Using the unnamed code with PBEsol, I calculated the maximum zone-centre phonon frequency without LO shift, mean nearest-neighbour distance, density of states near the Fermi level and bulk modulus of 15 crystals that contain cobalt, as listed below.

| crystal | max. phonon at Γ, no LO shift (cm⁻¹) | mean nearest-neighbour distance (Å) | DOS within 0.2 eV of the Fermi level (states/eV per atom) | bulk modulus (GPa) |
|---|---|---|---|---|
| NbCo2Ru (P4/mmm) | 240 | 2.6030 | 1.0 | 272.16 |
| Al5Co (P2/m) | 414 | 2.5933 | 0.4 | 111.65 |
| In3CoNi2 (Cmmm) | 259 | 2.5725 | 0.6 | 122.83 |
| Al2CoPt (P4/mmm) | 418 | 2.5215 | 0.4 | 193.85 |
| Al3CoNiRu (P3m1) | 379 | 2.4737 | 0.5 | 194.33 |
| CrCoRuSi (F-43m) | 306 | 2.4806 | 0.6 | 261.47 |
| Nb5Co4W (P4/mmm) | 256 | 2.6460 | 1.1 | 227.70 |
| GaCo3Ge2 (P6/mmm) | 347 | 2.3903 | 0.8 | 174.22 |
| Al3CoCu (P3m1) | 386 | 2.4091 | 0.3 | 133.77 |
| Ti3Co4Cu (R-3m) | 305 | 2.4334 | 0.8 | 204.54 |
| CoRu (Cmcm) | 342 | 2.3923 | 1.3 | 317.61 |
| TiAl2Co (P4/mmm) | 362 | 2.5345 | 0.8 | 146.47 |
| CoCu (WC type) | 279 | 2.4562 | 1.0 | 196.80 |
| Co3Rh (Cu3Au type) | 231 | 2.5227 | 1.4 | 226.26 |
| MnCo5Ni2 (I4/mmm) | 309 | 2.4531 | 1.2 | 213.27 |

The maximum zone-centre phonon frequency without LO shift ranged from 231 cm⁻¹ for Co3Rh up to 418 cm⁻¹ for Al2CoPt. Crystals with a higher maximum zone-centre phonon frequency without LO shift mostly had a lower density of states near the Fermi level.

CoRu and In3CoNi2 did not fit this. The maximum zone-centre phonon frequency without LO shift of CoRu was higher (342 cm⁻¹ against 259 cm⁻¹), but its density of states near the Fermi level was higher, 1.3 states/eV per atom against 0.6 states/eV per atom. GaCo3Ge2 and CrCoRuSi broke the trend as well: GaCo3Ge2 had the higher maximum zone-centre phonon frequency without LO shift (347 cm⁻¹ against 306 cm⁻¹), yet its density of states near the Fermi level was higher than that of CrCoRuSi (0.8 states/eV per atom against 0.6 states/eV per atom). With almost equal maximum zone-centre phonon frequency without LO shift, 306 cm⁻¹ for CrCoRuSi and 309 cm⁻¹ for MnCo5Ni2, the two still differed clearly in density of states near the Fermi level, 0.6 states/eV per atom against 1.2 states/eV per atom.